For each of 20 films that contain tin, the file records the surface energy, ionisation energy and minimum direct gap as calculated with PBEsol using VASP 6.6.1.

```
crystal            crystal structure    film  surface energy (J/m²)  ionisation energy (eV)  minimum direct gap (eV)
SnC(11-20)                      P3m1   3.5 Å                   0.85                    4.08                    0.198
PbSnS2(100)                     C2/m  20.6 Å                   0.36                    4.23                    0.423
SnPb4Te4Se(11-20)                R3m   6.8 Å                   0.45                    4.53                    0.510
PtSnTe4(110)                    Imma   5.7 Å                   0.29                    4.89                    0.522
SrAlSnH(11-20)                  P3m1   8.9 Å                   0.83                    3.90                    0.525
Li2SnN2(11-20)                 P-3m1   4.9 Å                   1.62                    4.31                    0.526
NaSnN(11-20)                  P6_3mc   8.3 Å                   0.91                    3.46                    0.608
Ge2SnSe3(11-20)                 P3m1   6.0 Å                   0.43                    4.60                    0.719
SnPb2Se3(11-20)                P-3m1   8.5 Å                   0.35                    4.47                    0.848
SnS2(001)                      Fd-3m  10.3 Å                   0.39                    5.98                    0.866
HfSnS4(010)                       Pc   6.3 Å                   0.46                    6.17                    0.916
MgSnAs2(110)                   I-42d   8.6 Å                   0.62                    5.18                    1.014
SnSeS(110)                      Imma   5.3 Å                   0.33                    5.68                    1.100
SnSe2(110)                     I-42d   8.2 Å                   0.52                    5.94                    1.129
SnO2(001)                      Fd-3m   8.9 Å                   0.95                    6.39                    1.166
SnPb4TeSe4(11-20)                R3m   4.3 Å                   0.27                    4.65                    1.312
Ge2SnS3(11-20)                  P3m1   3.8 Å                   0.19                    4.92                    1.448
Na2CdSnTe4(100)                I-42m   4.1 Å                   0.19                    5.50                    1.480
HfSnO4(001)                   P2_1/c   5.3 Å                   1.40                    6.90                    2.474
TiSnO4(100)                    I-4m2   3.8 Å                   0.67                    7.77                    3.315
```

As a rule, though not without exception, a higher ionisation energy is accompanied by a larger minimum direct gap in this set. SnS2(001) and SnPb4TeSe4(11-20) go against this tendency. The ionisation energy of SnS2(001) is higher (5.98 eV compared with 4.65 eV), but its minimum direct gap, at 0.866 eV, is smaller than the 1.312 eV of SnPb4TeSe4(11-20). TiSnO4(100) has the largest minimum direct gap of all entries, at 3.315 eV. At the other end is SnC(11-20), with 0.198 eV.